**Films that contain arsenic, with calculated ionisation energy, band gap and electron affinity**

Below are 9 films that contain arsenic. For each, the table gives ionisation energy, band gap and electron affinity as calculated with HSE06 in VASP. Relaxation of the structures was done earlier, with PBE.

| crystal | crystal structure | film | ionisation energy (eV) | band gap (eV) | electron affinity (eV) |
|---|---|---|---|---|---|
| BAs(110) | zinc blende | 20.4 Å | 5.5 | 1.04 | 4.460 |
| AlIn2SbAs2(11-20) | P3m1 | 6.6 Å | 5.4 | 1.04 | 4.368 |
| AlIn4As5(010) | Cm | 6.5 Å | 5.4 | 1.10 | 4.319 |
| In2SbAs(11-20) | R3m | 6.8 Å | 5.1 | 0.90 | 4.217 |
| Al5B5Sb2As8(11-20) | – | 9 Å, Sb at the surface | 5.2 | 1.03 | 4.134 |
| Al5As2P3(100) | – | 8 Å, As at the surface | 6.1 | 2.05 | 4.045 |
| AlInSbAs(11-20) | R3m | 8.8 Å | 5.3 | 1.55 | 3.784 |
| In2AsP(110) | – | 8 Å, As at the surface | 5.3 | 1.74 | 3.606 |
| AlAs(110) | zinc blende | 4.1 Å | 6.1 | 2.66 | 3.465 |

For band gap, the top value is 2.66 eV, for AlAs(110). The bottom value is 0.90 eV, for In2SbAs(11-20). There is a tendency here. Crystals with a higher ionisation energy usually have a larger band gap. BAs(110) goes against this: its ionisation energy is higher than that of In2AsP(110) (5.5 eV against 5.3 eV), yet its band gap is smaller (1.04 eV against 1.74 eV). The 4 crystals that contain antimony have a mean band gap of 1.13 eV. The others have a mean band gap of 1.72 eV.